### Results for indium-doped crystals, substitution energy and distance to the site's neighbours

The table below lists the substitution energy and distance to the site's neighbours of 7 indium-doped crystals, all calculated with PBEsol in VASP.

| crystal | crystal structure | defect | substitution energy (eV) | mean distance to neighbours (Å) |
|---|---|---|---|---|
| AgW4 | I4/mmm | In-doped, cell of 25 atoms | -0.933 | 2.986 |
| ZnSnSb2 | I-42d | In-doped, cell of 32 atoms | -0.009 | 2.805 |
| MgZn2O3 | R3 | In-doped, cell of 24 atoms | 1.033 | 2.111 |
| ZnS | P6_3mc | In-doped, cell of 32 atoms | 1.968 | 2.566 |
| Cd2GeSnO6 | R3 | In-doped, cell of 40 atoms | 2.302 | 2.122 |
| BeTeO4 | I-4 | In-doped, cell of 30 atoms | 3.235 | 2.055 |
| BN | zinc blende | In-doped, cell of 54 atoms | 10.138 | 1.908 |

Of all the entries, In-doped AgW4 shows the largest distance to the site's neighbours (2.986 Å) and In-doped BN the smallest (1.908 Å). There is a general tendency for the substitution energy to be lower where the distance to the site's neighbours is larger, with some exceptions. This does not hold for In-doped ZnS and In-doped MgZn2O3: the distance to the site's neighbours of In-doped ZnS is larger (2.566 Å compared with 2.111 Å), but its substitution energy is higher, 1.968 eV against 1.033 eV. Splitting the table, the 3 crystals that contain oxygen come to a mean distance to the site's neighbours of 2.096 Å, and the others to 2.566 Å.

For all of these, the defects are neutral and the energies are referenced to atoms exchanged with the pure elements.